# Crystals of space group R32 and their calculated band gap and mean nearest-neighbour distance

All values of band gap and mean nearest-neighbour distance in the table refer to 7 crystals of space group R32 and were computed with Quantum ESPRESSO 7.5 at the WC level.

| crystal | band gap (eV) | mean nearest-neighbour distance (Å) |
|---|---|---|
| LaScAl2O6 | 3.80 | 1.962 |
| LaYAl2O6 | 4.55 | 1.987 |
| LaTi2BiO6 | 0.00 | 2.083 |
| NaLiBi2O6 | 0.50 | 2.093 |
| LaRu2BiO6 | 0.00 | 2.096 |
| VMo2N3 | 0.00 | 2.116 |
| VW2N3 | 0.00 | 2.129 |

Across the table, the band gap generally runs opposite to the mean nearest-neighbour distance: where the mean nearest-neighbour distance is larger, the band gap is usually smaller. For LaYAl2O6 and LaScAl2O6 the tendency does not hold. With 1.987 Å, the mean nearest-neighbour distance of LaYAl2O6 is larger than the 1.962 Å of LaScAl2O6, yet its band gap, 4.55 eV, is larger than 3.80 eV. The largest mean nearest-neighbour distance in the table is found for VW2N3, at 2.129 Å, and the smallest for LaScAl2O6, at 1.962 Å.